## Table of lattice parameter a, shear modulus and elastic constant C11 for crystals with the fluorite structure

The table below lists lattice parameter a, shear modulus and elastic constant C11 for 15 crystals with the fluorite structure, calculated with MACE-MPA-0 in MACE.

```json
[
  {"crystal": "TbH2", "a (Å)": 5.23, "shear modulus (GPa)": 58.1, "C11 (GPa)": 142.31},
  {"crystal": "MgF2", "a (Å)": 4.97, "shear modulus (GPa)": 40.2, "C11 (GPa)": 266.87},
  {"crystal": "SrI2", "a (Å)": 8.05, "shear modulus (GPa)": 4.6, "C11 (GPa)": 52.44},
  {"crystal": "SrBr2", "a (Å)": 7.44, "shear modulus (GPa)": 8.1, "C11 (GPa)": 58.04},
  {"crystal": "NiCu2", "a (Å)": 5.53, "shear modulus (GPa)": 6.5, "C11 (GPa)": 106.77},
  {"crystal": "NiAs2", "a (Å)": 5.90, "shear modulus (GPa)": 20.7, "C11 (GPa)": 168.11},
  {"crystal": "CoSi2", "a (Å)": 5.38, "shear modulus (GPa)": 72.9, "C11 (GPa)": 240.92},
  {"crystal": "SnO2", "a (Å)": 5.10, "shear modulus (GPa)": 72.0, "C11 (GPa)": 534.60},
  {"crystal": "NiSi2", "a (Å)": 5.45, "shear modulus (GPa)": 49.9, "C11 (GPa)": 219.63},
  {"crystal": "PbF2", "a (Å)": 6.01, "shear modulus (GPa)": 24.5, "C11 (GPa)": 101.50},
  {"crystal": "ZrS2", "a (Å)": 6.26, "shear modulus (GPa)": 10.6, "C11 (GPa)": 162.63},
  {"crystal": "ZrO2", "a (Å)": 5.16, "shear modulus (GPa)": 82.0, "C11 (GPa)": 509.43},
  {"crystal": "CrH2", "a (Å)": 4.11, "shear modulus (GPa)": 71.9, "C11 (GPa)": 217.09},
  {"crystal": "AuSn2", "a (Å)": 6.80, "shear modulus (GPa)": 13.5, "C11 (GPa)": 95.79},
  {"crystal": "NiPt2", "a (Å)": 5.77, "shear modulus (GPa)": 20.1, "C11 (GPa)": 198.44}
]
```

SnO2 has the highest elastic constant C11, 534.60 GPa, and SrI2 the lowest, 52.44 GPa. In most pairs of crystals, the one with the larger lattice parameter a has the lower elastic constant C11. ZrO2 and CrH2 run against this tendency. ZrO2 has the larger lattice parameter a, 5.16 Å against 4.11 Å, yet its elastic constant C11 is higher: 509.43 GPa against 217.09 GPa.